The table below lists the lattice parameter c and mean nearest-neighbour distance of 10 crystals of space group P-3m1 that contain nitrogen, all calculated with PBE+rVV10L in VASP 6.6.1.

| crystal | c (Å) | mean nearest-neighbour distance (Å) |
|---|---|---|
| Y2AlN3 | 7.95 | 2.296 |
| Zr2HfN3 | 7.92 | 2.267 |
| Sc2InN3 | 7.85 | 2.267 |
| Zr2TiN3 | 7.73 | 2.224 |
| Zr2MoN3 | 7.63 | 2.235 |
| Sc2AlN3 | 7.54 | 2.169 |
| Hf2CrN3 | 7.36 | 2.177 |
| AlGa2N3 | 7.27 | 2.086 |
| HfRu2N3 | 6.68 | 2.158 |
| WMoN2 | 5.74 | 2.181 |

The two ends of the range in lattice parameter c are marked by Y2AlN3, with 7.95 Å, and by WMoN2, with 5.74 Å. Sorting the crystals by lattice parameter c reveals a general tendency for the mean nearest-neighbour distance to be larger where the lattice parameter c is larger. Comparing Sc2AlN3 with WMoN2 shows a departure from the tendency: Sc2AlN3 has the larger lattice parameter c (7.54 Å versus 5.74 Å) but the smaller mean nearest-neighbour distance (2.169 Å versus 2.181 Å).